The table lists the lattice parameter c and density of 8 crystals of space group P-4m2 that contain sulfur. All values were calculated with SCAN in VASP 6.6.1.

| crystal | c (Å) | density (g/cm³) |
|---|---|---|
| Hg2TeS | 6.18 | 7.800 |
| Cd2TeS | 6.12 | 5.358 |
| Cd2SeS | 6.00 | 5.194 |
| Zn2TeS | 5.68 | 5.119 |
| Zn2SeS | 5.52 | 4.801 |
| ZnBeS2 | 5.17 | 3.434 |
| Be2SeS | 5.00 | 3.414 |
| MgZnS2 | 5.53 | 3.057 |

A higher density usually goes with a larger lattice parameter c here. This is a tendency, not a strict rule. ZnBeS2 and MgZnS2 do not fit the tendency. The density is 3.434 g/cm³ for ZnBeS2 and 3.057 g/cm³ for MgZnS2. The lattice parameter c is 5.17 Å for ZnBeS2 and 5.53 Å for MgZnS2, so the lattice parameter c of ZnBeS2 is smaller. The 3 crystals that contain tellurium have a mean density of 6.092 g/cm³. The others have a mean of 3.980 g/cm³.